### Calculated density of states near the Fermi level and maximum shift of a host atom of carbon interstitials

Here we look at 21 carbon interstitials. Their density of states near the Fermi level and maximum shift of a host atom were calculated in Quantum ESPRESSO with PBEsol, and the table below shows the results.

| crystal | crystal structure | defect | DOS within 0.4 eV of the Fermi level (states/eV per atom) | max. shift of a host atom (Å) |
|---|---|---|---|---|
| TaC | P6_3mc | C interstitial, cell of 33 atoms | 0.34 | 1.67 |
| ZrHf3Ti2N6 | P2/m | C interstitial, cell of 25 atoms | 0.32 | 1.30 |
| TiN | rock salt | C interstitial, cell of 33 atoms | 0.36 | 1.29 |
| NbN | WC type | C interstitial, cell of 37 atoms | 0.16 | 0.81 |
| NbMo2CN2 | P-6m2 | C interstitial, cell of 25 atoms | 0.29 | 0.72 |
| Si4Ge3C | P-43m | C interstitial, cell of 33 atoms | 0.21 | 0.70 |
| MoB2 | P6/mmm | C interstitial, cell of 25 atoms | 0.36 | 0.43 |
| Nb | bcc | C interstitial, cell of 33 atoms | 1.13 | 0.42 |
| Si | I4_1/amd | C interstitial, cell of 33 atoms | 0.37 | 0.42 |
| Hf4Al3 | P6/mmm | C interstitial, cell of 29 atoms | 0.53 | 0.37 |
| Al2Cu | antifluorite | C interstitial, cell of 25 atoms | 0.30 | 0.36 |
| Ti2CO | R-3m | C interstitial, cell of 29 atoms | 0.38 | 0.36 |
| ZrHfCN | R3m | C interstitial, cell of 29 atoms | 0.24 | 0.34 |
| ScAl2 | cubic Laves | C interstitial, cell of 25 atoms | 0.48 | 0.31 |
| BaRh2 | cubic Laves | C interstitial, cell of 25 atoms | 1.23 | 0.21 |
| Zn7Mo | Fm-3m | C interstitial, cell of 33 atoms | 0.25 | 0.19 |
| Hf2InC | P6_3/mmc | C interstitial, cell of 33 atoms | 0.36 | 0.19 |
| TiNbB4 | P6/mmm | C interstitial, cell of 25 atoms | 0.25 | 0.16 |
| Ir | fcc | C interstitial, cell of 28 atoms | 0.90 | 0.11 |
| Cu | fcc | C interstitial, cell of 28 atoms | 0.32 | 0.10 |
| Au | fcc | C interstitial, cell of 28 atoms | 0.33 | 0.10 |

The density of states near the Fermi level ranges from 0.16 states/eV per atom for the C interstitial in NbN up to 1.23 states/eV per atom for the C interstitial in BaRh2. If you compare the density of states near the Fermi level with the maximum shift of a host atom, you will not find a consistent pattern in this table.